Formation energy and band gap of crystals that contain sulfur

The table lists the formation energy and band gap of 10 crystals that contain sulfur, calculated with PBEsol in the unnamed plane-wave code. The mean atomic mass needs no calculation, since it follows from each formula.

\begin{tabular}{lrrr}
\hline
crystal & formation energy (eV/atom) & mean atomic mass (u) & band gap (eV) \\
\hline
Ge2SnS3 (I4/mmm) & -0.323 & 60 & 0.000 \\
Sn8Te4Se3S (C2/m) & -0.363 & 108 & 0.000 \\
Sr2MgB2S6 (C2/m) & -1.238 & 38 & 1.503 \\
Cd5TeS4 (I-4m2) & -0.571 & 82 & 0.438 \\
BaSO3 (P2\_1/m) & -2.281 & 43 & 4.252 \\
Zn2CdHg3Te3S3 (Cm) & -0.322 & 110 & 0.000 \\
CdHgSn2S4 (P3m1) & -0.273 & 85 & 0.000 \\
WMo2S9 (P-3m1) & -0.043 & 55 & 0.000 \\
LiPSO (P3m1) & -0.772 & 21 & 1.404 \\
Ni3Cu3Se5S (P3m1) & -0.160 & 66 & 0.000 \\
\hline
\end{tabular}

Band gap and formation energy mostly change in opposite directions, with larger band gaps going along with lower formation energies. No crystal in the table exceeds the formation energy of WMo2S9, −0.043 eV/atom, and none falls below that of BaSO3, −2.281 eV/atom.

The calculations say nothing about whether all of these crystals can be prepared. A number of them are purely hypothetical so far.